### Point defects in crystals that contain vanadium: calculated maximum shift of a host atom, outward shift of the neighbours, defect formation energy and density of states near the Fermi level

The table below lists the maximum shift of a host atom, outward shift of the neighbours, defect formation energy and density of states near the Fermi level of 18 point defects in crystals that contain vanadium, as calculated with PBE in the unnamed plane-wave code.

| crystal | crystal structure | defect | max. shift of a host atom (Å) | mean outward shift of neighbours (Å) | defect formation energy (eV) | DOS within 0.4 eV of the Fermi level (states/eV per atom) |
|---|---|---|---|---|---|---|
| NbVN2 | Pmm2 | V-on-Nb antisite, cell of 32 atoms | 0.048 | -0.04 | 0.0 | 0.194 |
| V3Co2NiSi3 | P3m1 | Si vacancy (next to 4 Co), cell of 35 atoms | 0.668 | -0.19 | 3.1 | 0.615 |
| VW2N3 | Amm2 | N vacancy (next to 4 V and 2 W), cell of 29 atoms | 0.052 | 0.02 | 1.6 | 0.462 |
| Ti2TaVSi4 | Pmm2 | Ta-on-V antisite, cell of 32 atoms | 0.140 | 0.06 | 0.0 | 0.558 |
| Ca3VAs2C | P-6m2 | As vacancy, cell of 27 atoms | 0.168 | 0.05 | 0.6 | 0.604 |
| Ta3Nb2VN6 | P3 | N vacancy (next to 1 Nb, 3 Ta and 1 V), cell of 35 atoms | 0.091 | -0.01 | 3.0 | 0.230 |
| TiV3O8 | Cm | Ti-on-V antisite (6-fold site), cell of 36 atoms | 0.077 | 0.02 | -1.9 | 0.371 |
| VSi3C4 | P3m1 | Si vacancy (site 2 of 3), cell of 31 atoms | 0.233 | 0.23 | 5.8 | 0.305 |
| TiVCo2Si2 | Pmn2_1 | Si-on-Co antisite (site 2 of 2), cell of 24 atoms | 0.157 | 0.12 | 0.8 | 0.739 |
| TaNbVN3 | Amm2 | V-on-Nb antisite, cell of 30 atoms | 0.036 | -0.03 | 0.1 | 0.165 |
| Ta2VB6 | R-3m | V vacancy, cell of 35 atoms | 0.032 | -0.03 | 0.9 | 0.336 |
| V2CoNiSi2 | P-4m2 | Si-on-Ni antisite, cell of 24 atoms | 0.048 | 0.02 | 2.2 | 0.765 |
| V2Mo8Si3Ge3 | C2 | Mo vacancy (13-fold site), cell of 31 atoms | 0.255 | -0.03 | 1.6 | 0.680 |
| Ta2NbVN4 | Cm | V-on-Ta antisite (site 1 of 2), cell of 24 atoms | 0.036 | -0.02 | 0.2 | 0.137 |
| VSi2 | P6_422 | V vacancy, cell of 26 atoms | 0.116 | -0.04 | 1.7 | 0.440 |
| HfNb2VC4 | R3m | C vacancy (next to 3 Hf and 3 Nb), cell of 31 atoms | 0.070 | 0.06 | 0.9 | 0.414 |
| V5Si3 | P6_3/mcm | V vacancy (15-fold site), cell of 31 atoms | 0.239 | 0.00 | 2.4 | 0.814 |
| VWSi2Ge2 | Amm2 | V-on-W antisite, cell of 36 atoms | 0.041 | -0.03 | -0.4 | 0.370 |

No clear connection between the outward shift of the neighbours and the density of states near the Fermi level can be seen in these results. The 3 crystals that contain carbon have a mean outward shift of the neighbours of 0.11 Å, while the remaining crystals average -0.01 Å. Of the crystals in the table, the Si vacancy in VSi3C4 has the largest outward shift of the neighbours, at 0.23 Å, and the Si vacancy in V3Co2NiSi3 the smallest outward shift of the neighbours, at -0.19 Å.